The table lists the volume per atom and density of 13 crystals of 5 elements, calculated with PBEsol in the unnamed plane-wave code. The mean atomic mass is not a result of the calculations but follows from the formula.

```
crystal                 volume per atom (Å³)  mean atomic mass (u)  density (g/cm³)
Ta2FeRuPb4O12 (I4/mmm)                 12.73                 76.98             10.0
Zr4Ta3VC4N4 (P3m1)                     11.45                 66.42              9.6
Ba3Sr2Ta2Nb2O15 (P3m1)                 13.72                 57.29              6.9
BaSrZrHfO6 (F-43m)                     14.24                 59.07              6.9
Ga4In4Bi4Sb3As (R3m)                   32.57                125.89              6.4
Li2TaNbP2I2 (P-6m2)                    19.58                 75.44              6.4
Al2In2SbAs2P (Cmmm)                    21.14                 73.27              5.8
ScAlIn4As2N4 (P3m1)                    17.79                 61.42              5.7
Al2In4Sb2PN3 (Pm)                      20.34                 69.15              5.6
AlGa2InAs2N2 (Cm)                      17.36                 57.39              5.5
Mg2Cd2HgTe3Se2 (C2)                    31.24                101.48              5.4
Al3Ga4InSb6As2 (Pm)                    27.86                 84.69              5.0
BaSrCa2Sb2O (Imm2)                     28.86                 80.66              4.6
```

At the extremes of volume per atom stand Ga4In4Bi4Sb3As with 32.57 Å³ and Zr4Ta3VC4N4 with 11.45 Å³. The mean atomic mass and the volume per atom tend to increase together across the table. An exception is Ta2FeRuPb4O12: its mean atomic mass is higher than that of ScAlIn4As2N4 (76.98 u against 61.42 u), yet its volume per atom is smaller (12.73 Å³ against 17.79 Å³). A further exception is Zr4Ta3VC4N4. Its mean atomic mass of 66.42 u is higher than that of AlGa2InAs2N2 (57.39 u), yet its volume per atom of 11.45 Å³ is smaller than the 17.36 Å³ of AlGa2InAs2N2. For the 4 crystals that contain tantalum, the volume per atom averages 14.37 Å³. The remaining crystals average 23.49 Å³.